# Table of minimum direct gaps for crystals that contain titanium

The following entries cover 13 crystals that contain titanium. Their minimum direct gaps are calculated values, obtained with PBE in GPAW with local orbitals. The geometries were taken from an earlier relaxation with PBEsol. The mean atomic mass is not a calculated result but follows directly from the formula.

```
crystal                    minimum direct gap (eV)  mean atomic mass (u)
HfTiO4 (C2)                                  2.785                 48.39
HfTiGe2O8 (I-4)                              2.609                 41.63
PbTiO3 (cubic perovskite)                    1.500                 60.61
ZrTiS4 (P2_1/m)                              0.484                 44.56
TiSi3C4 (P3m1)                               1.116                 22.52
SrCaTi2O6 (Pmm2)                             2.204                 31.94
PbTiO3 (I4/m)                                2.227                 60.61
CaTi2PbO6 (Pmm2)                             2.546                 43.90
TiGeO4 (Cmmm)                                1.143                 30.75
Hf2TiO6 (I4/mmm)                             1.437                 55.65
TiS2 (I-42d)                                 1.739                 37.33
Sc2TiSiO7 (Cm)                               4.090                 25.26
Ti2SiSnO8 (Pmmm)                             1.230                 30.88
```

The minimum direct gap and the mean atomic mass show no clear relation in this table. Among the entries, 10 crystals contain oxygen. Their mean minimum direct gap is 2.177 eV, while that of the others is 1.113 eV. The minimum direct gaps of SrCaTi2O6 and PbTiO3 (I4/m), 2.204 eV and 2.227 eV, are nearly equal, whereas their mean atomic masses, 31.94 u and 60.61 u, are distinctly apart. It should be borne in mind that calculations of this sort cannot establish whether all of these crystals can be made. Some exist only on paper.